Maximum shift of a host atom and defect formation energy of point defects in crystals that contain arsenic

This table gives calculated maximum shift of a host atom and defect formation energy of 15 point defects in crystals that contain arsenic. The calculations were done with PET-OMat-S in UPET.

| crystal | crystal structure | defect | max. shift of a host atom (Å) | defect formation energy (eV) |
|---|---|---|---|---|
| FeAs2 | Pnnm | Fe-on-As antisite, cell of 24 atoms | 0.104 | 3.037 |
| Zn3CdAs8 | C222 | As vacancy (next to 2 As, 1 Cd and 1 Zn), cell of 23 atoms | 0.754 | 0.765 |
| SiAs2 | Pa-3 | C interstitial, cell of 25 atoms | 0.763 | 2.390 |
| AlInAs2 | Pmn2_1 | Al-on-In antisite, cell of 32 atoms | 0.152 | -0.466 |
| NiRhAs | P4/nmm | Ni vacancy, cell of 23 atoms | 0.065 | 0.369 |
| Al4GaAs5 | Imm2 | Ga interstitial, cell of 31 atoms | 0.147 | 2.437 |
| Sb2As2Te3Se3 | – | As-on-Se antisite (next to 1 Sb), sheet, cell of 30 atoms | 0.268 | 0.915 |
| Al2AsP | P3m1 | As vacancy, cell of 35 atoms | 0.452 | 3.499 |
| TbCuAs2 | P4/nmm | Tb vacancy, cell of 31 atoms | 0.060 | 4.567 |
| GaAs | Cmc2_1 | Ga vacancy, +1% biaxial strain in the (10-10) plane, cell of 31 atoms | 0.249 | 2.262 |
| In2AsP | R3m | In interstitial, cell of 33 atoms | 0.326 | 2.205 |
| Al3AsP2 | P3m1 | Al-on-P antisite (site 2 of 2), −1.2% biaxial strain in the (0001) plane, cell of 24 atoms | 0.266 | 3.868 |
| AlIn3AsP3 | Pm | In vacancy (site 1 of 3), cell of 31 atoms | 0.304 | 4.020 |
| TaSiAs | P4/nmm | Si vacancy, cell of 23 atoms | 0.093 | 2.219 |
| In6AsP5 | C222 | P vacancy (site 1 of 3), cell of 23 atoms | 0.415 | 2.102 |

The C interstitial in SiAs2 and the Tb vacancy in TbCuAs2 mark the two ends of the range in maximum shift of a host atom, with 0.763 Å and 0.060 Å. Across these crystals, the maximum shift of a host atom varies without a clear dependence on the defect formation energy. Similar defect formation energy does not mean similar maximum shift of a host atom: the C interstitial in SiAs2 and the Ga interstitial in Al4GaAs5 have defect formation energies of 2.390 eV and 2.437 eV, yet maximum shifts of a host atom of 0.763 Å and 0.147 Å. Only neutral defects are considered, and the reference for exchanged atoms is the pure elements.